Overview of crystals that contain germanium with calculated effective electron mass and minimum direct gap

The values in this table come from optB88-vdW calculations in VASP and cover the effective electron mass and minimum direct gap of 12 crystals that contain germanium. A relaxation with r2SCAN precedes these calculations and supplies the crystal structures. Unlike the other columns, the mean atomic mass requires no calculation beyond the formula.

```
crystal	electron mass (mₑ)	mean atomic mass (u)	minimum direct gap (eV)
Ag2GePbTe4 (Ama2)	0.6	125.75	0.7
Ti4NiPt3Ge4 (R3m)	2.3	93.83	1.2
Zr4NiPt3Ge4 (R3m)	1.3	108.28	1.3
Hf4NiPt3Ge4 (R3m)	1.1	137.37	1.3
MgCdGeSnO6 (R3)	0.2	42.40	1.8
GeSnC2 (Cm)	0.2	53.84	1.9
In2SiGeO7 (Cm)	0.3	40.21	2.6
Si3Ge2SnN8 (Pm)	0.4	32.88	2.7
Ga2SiGeO7 (Cm)	0.3	32.01	2.9
Al2SiGeO7 (Cm)	0.5	24.24	3.9
La2SiGeO7 (Cm)	0.6	44.59	4.3
Sc2SiGeO7 (Cm)	2.2	27.51	4.6
```

The table shows a tendency for the mean atomic mass to decrease as the minimum direct gap increases. The tendency does not hold between La2SiGeO7 and Si3Ge2SnN8: the minimum direct gap is 4.3 eV for La2SiGeO7 and 2.7 eV for Si3Ge2SnN8, but the mean atomic mass is 44.59 u for La2SiGeO7 and 32.88 u for Si3Ge2SnN8, so La2SiGeO7 has the higher mean atomic mass. The largest minimum direct gap belongs to Sc2SiGeO7 (4.6 eV), the smallest to Ag2GePbTe4 (0.7 eV). In the series Al2SiGeO7 3.9 eV, Ga2SiGeO7 2.9 eV, In2SiGeO7 2.6 eV, one element moves down its group from entry to entry, and the minimum direct gap decreases every time.